This table covers 13 cadmium vacancies in crystals that contain sulfur. The columns give outward shift of the neighbours, maximum gap near the Fermi level and maximum shift of a host atom, calculated with PBEsol using VASP.

| crystal | crystal structure | defect | mean outward shift of neighbours (Å) | max. gap near the Fermi level (eV) | max. shift of a host atom (Å) |
|---|---|---|---|---|---|
| MnCd4S5 | R3m | Cd vacancy (site 1 of 4), cell of 29 atoms | −0.06 | 0.3 | 0.23 |
| Cd6Se5S | P3m1 | Cd vacancy (site 6 of 6), cell of 35 atoms | −0.25 | 0.5 | 0.30 |
| Cd4Se3S | P3m1 | Cd vacancy (site 3 of 4), cell of 31 atoms | −0.21 | 0.7 | 0.30 |
| Cd3TeSeS | P3m1 | Cd vacancy (next to 3 S and 1 Se), cell of 23 atoms | −0.06 | 0.7 | 0.26 |
| ZnCd2SeS2 | I-4m2 | Cd vacancy, cell of 29 atoms | −0.43 | 0.9 | 0.81 |
| Cd3SeS2 | Imm2 | Cd vacancy (next to 2 S and 2 Se), cell of 29 atoms | −0.47 | 0.9 | 0.89 |
| Cd4SeS3 | P3m1 | Cd vacancy (site 2 of 4), cell of 31 atoms | −0.22 | 1.0 | 0.23 |
| Zn3Cd3Se2S4 | P3m1 | Cd vacancy (site 3 of 3), cell of 35 atoms | −0.25 | 1.0 | 0.30 |
| Zn2Cd2SeS3 | P3m1 | Cd vacancy (next to 1 S and 3 Se), cell of 31 atoms | −0.29 | 1.1 | 0.35 |
| ZnCd6S7 | Cm | Cd vacancy (site 4 of 6), cell of 27 atoms | −0.12 | 1.3 | 0.21 |
| ZnCd3S4 | P3m1 | Cd vacancy (site 2 of 3), cell of 31 atoms | −0.16 | 1.3 | 0.20 |
| CdZnS2 | R3m | Cd vacancy (site 2 of 2), cell of 31 atoms | −0.21 | 1.4 | 0.23 |
| Cd2SbPS6 | – | Cd vacancy, sheet, cell of 29 atoms | 0.10 | 1.5 | 0.24 |

The outward shift of the neighbours ranges from −0.47 Å for the Cd vacancy in Cd3SeS2 to 0.10 Å for the Cd vacancy in Cd2SbPS6. The maximum shift of a host atom and the outward shift of the neighbours tend to move in opposite directions. The tendency does not hold for the Cd vacancy in Cd2SbPS6 and the Cd vacancy in ZnCd3S4. The Cd vacancy in Cd2SbPS6 has a larger maximum shift of a host atom (0.24 Å vs. 0.20 Å). Its outward shift of the neighbours is nonetheless larger (0.10 Å vs. −0.16 Å). The 8 crystals that contain selenium have a mean outward shift of the neighbours of −0.27 Å. The others average −0.09 Å.